### Volume per atom and density of crystals that contain arsenic

For this exercise we computed the volume per atom and density of 8 crystals that contain arsenic with PBE, using CP2K, and collected the results in the following table. The column with the mean atomic mass is derived from the formula and does not come from the calculations. Because PBE usually gives volumes slightly larger than measured ones, the densities it yields are slightly too low.

```
crystal             mean atomic mass (u)  volume per atom (Å³)  density (g/cm³)
Y4As2Te3 (P-6m2)                   98.70                  31.8            5.161
ZnCdGe2As4 (I-4)                   77.84                  25.1            5.146
Sc2ZrAs2Se2 (Pmmm)                 69.85                  22.8            5.082
Sr4NbAsO8 (C2/m)                   46.16                  15.4            4.965
B5Sb3As8 (Pm)                      63.67                  21.6            4.905
GaIn3As2P2 (Pm)                    78.25                  26.8            4.850
AlGa3As2P2 (Cm)                    55.99                  22.4            4.152
Al5As2P3 (R3m)                     37.77                  22.0            2.854
```

The density ranges from 2.854 g/cm³ for Al5As2P3 up to 5.161 g/cm³ for Y4As2Te3. On the whole, the density rises along with the mean atomic mass: where the mean atomic mass is higher, the density is usually higher too. You can see an exception in GaIn3As2P2 and Sc2ZrAs2Se2: GaIn3As2P2 has the higher mean atomic mass of the two, 78.25 u compared with 69.85 u, and still its density (4.850 g/cm³) is lower than that of Sc2ZrAs2Se2 (5.082 g/cm³). For GaIn3As2P2, the heavier atoms are outweighed by the room they take up, with a volume per atom of 26.8 Å³ against 22.8 Å³ for Sc2ZrAs2Se2. Dividing mass by volume per atom then gives GaIn3As2P2 the lower density. Averaged over the 3 crystals that contain phosphorus, the density comes to 3.952 g/cm³, compared with 5.052 g/cm³ for the rest of the table.